**Results: mean nearest-neighbour distance and maximum zone-centre phonon frequency without LO shift of crystals that contain silicon**

All 10 crystals that contain silicon in the table were calculated in the chgnet package with CHGNet 0.3.0, and the mean nearest-neighbour distance and maximum zone-centre phonon frequency without LO shift given are the resulting values.

| crystal | structure | mean nearest-neighbour distance (Å) | max. phonon at Γ, no LO shift (cm⁻¹) |
|---|---|---|---|
| SiO2 | Imma | 1.62 | 1211 |
| HfSiGeO6 | P2 | 1.70 | 1046 |
| Zr2HfSiO8 | Pmm2 | 1.99 | 705 |
| SiC | NiAs type | 2.03 | 632 |
| Si7Ge | Amm2 | 2.37 | 396 |
| Si3Sn | P2_1/m | 2.44 | 388 |
| LaRu3Si2 | P6/mmm | 2.59 | 334 |
| Si3Ge4Sn | Amm2 | 2.46 | 271 |
| Si3Ge5 | P-43m | 2.44 | 213 |
| CoSi2 | fluorite | 2.32 | 177 |

Of all the entries, LaRu3Si2 comes out with the largest mean nearest-neighbour distance (2.59 Å) and SiO2 with the smallest mean nearest-neighbour distance (1.62 Å). There is a general tendency here: where the mean nearest-neighbour distance is larger, the maximum zone-centre phonon frequency without LO shift is usually lower. One exception is LaRu3Si2 against CoSi2: LaRu3Si2 has the larger mean nearest-neighbour distance (2.59 Å against 2.32 Å), yet its maximum zone-centre phonon frequency without LO shift is higher, at 334 cm⁻¹ compared with 177 cm⁻¹.